**Crystals that contain molybdenum: formation energy and density**

For 9 crystals that contain molybdenum, the table gives formation energy and density. The values come from PBEsol calculations that I run in GPAW.

| crystal | formation energy (eV/atom) | density (g/cm³) |
|---|---|---|
| La2TiMoN4 (P-6m2) | -1.13 | 7.9 |
| MoTe3O12 (P4/mmm) | -1.08 | 5.2 |
| Ba2CuMoSe6 (I4/m) | -0.88 | 5.9 |
| TaMoSi3Ge (Amm2) | -0.45 | 8.4 |
| Al5Ru3Mo3 (Cm) | -0.19 | 7.6 |
| TaMo5 (P2/m) | -0.07 | 11.7 |
| W2Mo (I4/mmm) | -0.01 | 16.5 |
| Co4Ni5Mo3 (P4/mmm) | 0.00 | 9.9 |
| YTaMo4 (F-43m) | 0.09 | 10.2 |

Of all the crystals here, W2Mo comes out with the highest density (16.5 g/cm³), while MoTe3O12 has the lowest (5.2 g/cm³). On the whole, the formation energy rises with the density: where the density is higher, the formation energy tends to be higher too. La2TiMoN4 and Ba2CuMoSe6 go against this: La2TiMoN4 has the higher density (7.9 g/cm³ against 5.9 g/cm³), yet its formation energy is lower, -1.13 eV/atom against -0.88 eV/atom. This kind of calculation leaves open whether each of these crystals can be made, and a few of them exist only on paper.